### Tabulated minimum direct gaps of crystals of three elements

Calculations with LDA in GPAW provided the minimum direct gaps of 14 crystals of three elements, which are listed in the table below. The crystal structures used in these calculations had previously been relaxed with PBE+D3(BJ). The mean atomic mass follows from the chemical formula, so it does not depend on the calculations.

```
crystal   structure  minimum direct gap (eV)  mean atomic mass (u)
Bi2Te2O      P4/nmm                      0.6                   138
InSbI6           R3                      1.6                   125
WTeS          P-3m1                      1.5                   114
TiPb9O11         P4                      1.9                    99
ZnPb3O4        P4mm                      1.7                    94
Mo2TeSe3     Pmn2_1                      0.8                    93
Hf4Se3S5         Cm                      0.6                    93
Hf3Se2S4       C2/m                      0.7                    91
Hf3TiS8       P-3m1                      0.4                    70
WMoS4         P-3m1                      1.5                    68
As4Se3S3         Cm                      0.9                    63
ZnCdCl4        C2/m                      3.5                    53
SiSeS          P3m1                      1.4                    46
LiH2N           I-4                      3.5                     6
```

The values in the table reveal no clear connection between minimum direct gap and mean atomic mass.